**Computed work function and surface energy, films that contain molybdenum**

Below are the work function and surface energy for 10 films that contain molybdenum. All values are my own calculations, done with PBEsol in VASP.

| crystal | crystal structure | film | work function (eV) | surface energy (J/m²) |
|---|---|---|---|---|
| W4Mo(010) | Fmmm | 4.5 Å | 4.66 | 3.355 |
| TaMo2(001) | Cmcm | 6.7 Å | 4.73 | 3.202 |
| Ta2Co9Mo(0001) | R-3m | 12.3 Å | 5.02 | 3.123 |
| FeMo2(11-20) | CdI2 type | 6.5 Å | 4.81 | 2.888 |
| W3Mo2Si10(100) | C2/m | 8.3 Å | 4.55 | 2.676 |
| W3MoSi8(010) | Immm | 3.9 Å | 4.49 | 2.675 |
| WMoSi4(010) | P2_1/m | 9.0 Å | 4.38 | 2.483 |
| WMoN(100) | I-4m2 | 4.2 Å | 4.16 | 2.232 |
| HfMoAs4(010) | Cm | 5.0 Å | 4.25 | 1.668 |
| MoAs2(100) | C2/m | 7.9 Å | 4.57 | 1.370 |

On the whole, the surface energy is higher where the work function is larger. An exception is MoAs2(100): its work function is larger than that of WMoSi4(010) (4.57 eV against 4.38 eV), yet its surface energy is lower (1.370 J/m² against 2.483 J/m²).

W4Mo(010) has the highest surface energy in the table, 3.355 J/m², and MoAs2(100) has the lowest surface energy, 1.370 J/m². W3Mo2Si10(100) and MoAs2(100) have nearly the same work function (4.55 eV and 4.57 eV) but clearly different surface energies: 2.676 J/m² and 1.370 J/m².